**Minimum direct gaps calculated for crystals of space group P-43m that contain nitrogen**

For 9 crystals of space group P-43m that contain nitrogen, the minimum direct gaps were calculated with HSE06@PBE, using GPAW 26.7.0. The results are given in the table below. The calculations were performed on crystal structures previously relaxed with PBE. No calculation was needed for the mean atomic mass, since it follows from the formula.

\begin{tabular}{lrr}
\hline
crystal & mean atomic mass (u) & minimum direct gap (eV) \\
\hline
AlB3N4 & 14.43 & 4.989 \\
AlIn3N4 & 53.43 & 1.334 \\
GaAl3N4 & 25.84 & 4.638 \\
Ga3AlN4 & 36.52 & 3.402 \\
Al3BN4 & 18.47 & 4.654 \\
Al4P3N & 26.86 & 1.391 \\
Y3AlN4 & 43.72 & 1.785 \\
B4P3N & 18.77 & 1.401 \\
Y3SiBrN4 & 47.86 & 3.251 \\
\hline
\end{tabular}

- The largest minimum direct gap in the table belongs to AlB3N4 (4.989 eV), and the smallest belongs to AlIn3N4 (1.334 eV).
- In most cases, a larger minimum direct gap goes together with a lower mean atomic mass.
- One exception: Ga3AlN4 has a larger minimum direct gap than B4P3N (3.402 eV against 1.401 eV), while the mean atomic mass of Ga3AlN4 is higher (36.52 u against 18.77 u).